## Computed band gaps: crystals that contain indium

The band gaps shown here for 13 crystals that contain indium are calculated values. VASP was used, with mBJ as the method. Prior to these calculations, the structures were relaxed with PBEsol. The mean atomic mass column is obtained from the formula alone, not from the calculations.

| crystal | structure | mean atomic mass (u) | band gap (eV) |
|---|---|---|---|
| AlInCu2O4 | P2/m | 41.61 | 1.32 |
| AlGa4InN6 | Cm | 42.06 | 2.54 |
| LiInO2 | I4_1/amd | 38.44 | 3.72 |
| InAgO2 | P6_3/mmc | 63.67 | 1.33 |
| In4As3P | Amm2 | 89.38 | 0.79 |
| LiInSe2 | R-3m | 69.93 | 1.65 |
| Sc2GaIn2N5 | Imm2 | 45.93 | 2.19 |
| Al3InO6 | R3 | 29.18 | 5.58 |
| ScAl2In3N6 | P3m1 | 43.95 | 1.75 |
| GaIn3O6 | R32 | 51.02 | 3.38 |
| InAlN2 | I-42d | 42.45 | 2.42 |
| Sc3GaInN5 | Cm | 38.94 | 2.01 |
| AlGaIn3As5 | Cm | 81.58 | 1.07 |

The largest band gap in the table is found for Al3InO6 (5.58 eV), the smallest for In4As3P (0.79 eV). When the crystals are compared by mean atomic mass, those with the higher values are mostly found to have a smaller band gap. GaIn3O6 and AlInCu2O4 go against this. Although the mean atomic mass of GaIn3O6 (51.02 u) is higher than that of AlInCu2O4 (41.61 u), a larger band gap is obtained for GaIn3O6: 3.38 eV against 1.32 eV. A mean band gap of 3.07 eV is found for the 5 crystals that contain oxygen, compared with 1.80 eV for the rest.